The table lists density and effective electron mass for 8 crystals of four elements. All values were calculated with PBEsol in GPAW.

```
crystal     structure  density (g/cm³)  electron mass (mₑ)
YScIn2N4           Cm            6.906               0.161
Mg2HfSnO6      P4/mmm            5.643               0.248
Mg2GeSnO6          Cm            4.702               0.261
YGaCu2S4          I-4            4.197               0.269
In2SiGeO7          Cm            5.364               0.296
KAl2TlH8         Cmmm            3.764               0.317
Sn4TeSe4S3       P3m1            5.482               0.400
HfSi2GeO8        Pmmm            6.252               0.433
```

The highest density belongs to YScIn2N4 (6.906 g/cm³). The lowest density belongs to KAl2TlH8 (3.764 g/cm³). In this table, density and effective electron mass show no clear relation.